### Crystals that contain lanthanum: calculated degree of spin polarisation near the Fermi level and density of states near the Fermi level

For 12 crystals that contain lanthanum we calculated the degree of spin polarisation near the Fermi level and density of states near the Fermi level with PBEsol, using Quantum ESPRESSO 7.5, and the results are collected in the table below.

```
crystal            structure  degree of spin polarisation (%)  DOS within 0.2 eV of the Fermi level (states/eV per atom)
LaScFe4                F-43m                               29                                                       1.05
LaCrSi                P4/nmm                               38                                                       0.80
LaCoP3                  C2/m                                0                                                       0.62
La2TiFeSe6             Fm-3m                               36                                                       0.59
La2AlFeS6              Fm-3m                               68                                                       0.51
KLaRuSnO6              F-43m                               93                                                       0.41
SrLaTiFeO6             F-43m                              100                                                       0.39
La2CoGeO6             P4/mmm                               70                                                       0.27
La2YTiO6                P3m1                               98                                                       0.24
LaMnO3      cubic perovskite                               27                                                       0.23
La2MnSiO6             P4/mmm                               67                                                       0.21
La2ZrNiO6             P4/mmm                               12                                                       0.18
```

SrLaTiFeO6 stands out with the highest degree of spin polarisation near the Fermi level, 100 %, whereas the lowest value, 0 %, is found for LaCoP3. No consistent trend links the density of states near the Fermi level to the degree of spin polarisation near the Fermi level in these data. The 3 crystals that contain titanium have a mean degree of spin polarisation near the Fermi level of 78 %, compared with 45 % for the others.